## Data on point defects in crystals that contain lithium: maximum atomic spin moment and gap between filled and empty levels

Below are the maximum atomic spin moment and gap between filled and empty levels of 18 point defects in crystals that contain lithium. All values come from PBEsol calculations run in CP2K. Before these calculations, all structures had been relaxed with r2SCAN.

```
crystal      crystal structure                                      defect  max. spin moment of an atom (μB)  gap between filled and empty levels (eV)
LiO                   P6_3/mmc  Li vacancy (site 2 of 2), cell of 31 atoms                             0.159                                      0.00
LiIO3                     P6_3                 I vacancy, cell of 29 atoms                             0.102                                      0.00
RbLiSe                  P4/nmm                  Pt-doped, cell of 24 atoms                             0.498                                      0.00
Ca3LiMgB3N6               R-3m                   O-doped, cell of 28 atoms                             0.455                                      0.00
Li2TaSbO6                   R3                  Ti-doped, cell of 40 atoms                             0.210                                      0.00
LiHS                    Pmc2_1   H vacancy (site 1 of 2), cell of 23 atoms                             0.853                                      0.00
Li2ZrTeO6                   R3                   V-doped, cell of 40 atoms                             0.239                                      0.00
LiGe2N3                 Cmc2_1                  Sb-doped, cell of 36 atoms                             0.334                                      0.00
LiTaO3                     R3c                                     8.33% N                             0.821                                      0.26
LiGaO2                    R-3m                   N-doped, cell of 28 atoms                             0.791                                      0.50
LiBr                  wurtzite           Br interstitial, cell of 37 atoms                             0.429                                      0.57
Li3PO4                  Pmn2_1                   N-doped, cell of 32 atoms                             0.860                                      0.64
LiSi2N3                 Cmc2_1            H interstitial, cell of 37 atoms                             0.550                                      0.74
LiNbO3                     R3c                  Ru-doped, cell of 40 atoms                             1.878                                      0.77
LiF                   wurtzite                   O-doped, cell of 36 atoms                             0.947                                      0.88
KLiNb2O6                    C2                  Ti-doped, cell of 30 atoms                             0.510                                      1.13
LiBO2                   P2_1/c                  Cl-doped, cell of 32 atoms                             0.591                                      1.15
LiH2N                      I-4                                     12.5% C                             0.981                                      1.46
```

The H vacancy in LiHS and N-doped Li3PO4 show that a similar maximum atomic spin moment need not mean a similar gap between filled and empty levels. The maximum atomic spin moments are 0.853 μB and 0.860 μB, the gaps between filled and empty levels 0.00 eV and 0.64 eV. Across the table, the gap between filled and empty levels tends to be larger in crystals whose maximum atomic spin moment is larger. The H vacancy in LiHS departs from this pattern relative to the Br interstitial in LiBr. Its maximum atomic spin moment is larger, 0.853 μB against 0.429 μB, while its gap between filled and empty levels is smaller, 0.00 eV against 0.57 eV.